### Maximum shift of a host atom and outward shift of the neighbours of tungsten vacancies

This table gives maximum shift of a host atom and outward shift of the neighbours for 10 tungsten vacancies, all values calculated with PET-OMAD-S in UPET.

```
crystal,crystal structure,defect,max. shift of a host atom (Å),mean outward shift of neighbours (Å)
RuWO4,P-42_1m,"W vacancy, cell of 23 atoms",0.3,0.194
TaWO4,P-42_1m,"W vacancy, cell of 23 atoms",0.3,0.184
WMoN2,P-6m2,"W vacancy, +1% biaxial strain in the (0001) plane, cell of 35 atoms",0.1,0.065
WN,P6_3/mmc,"W vacancy (site 2 of 2), cell of 31 atoms",0.1,0.000
WC,WC type,"W vacancy, cell of 35 atoms",0.1,0.075
NbW,Cmmm,"W vacancy, cell of 31 atoms",0.1,-0.022
NbW2,I4/mmm,"W vacancy, cell of 26 atoms",0.1,-0.046
Al5W,P6_322,"W vacancy, cell of 35 atoms",0.1,-0.004
W4Mo3,I4/mmm,"W vacancy (next to 4 Mo and 4 W), cell of 34 atoms",0.0,-0.034
NbW4,I4/mmm,"W vacancy (next to 8 W), cell of 24 atoms",0.0,-0.029
```

The largest outward shift of the neighbours, 0.194 Å, belongs to the W vacancy in RuWO4, the smallest, -0.046 Å, to the W vacancy in NbW2. The outward shift of the neighbours broadly follows the maximum shift of a host atom: crystals whose maximum shift of a host atom is larger mostly have a larger outward shift of the neighbours. The tendency does not hold for the W vacancy in NbW2 and the W vacancy in NbW4: the maximum shift of a host atom of the W vacancy in NbW2 is larger (0.1 Å against 0.0 Å), while its outward shift of the neighbours is smaller (-0.046 Å against -0.029 Å).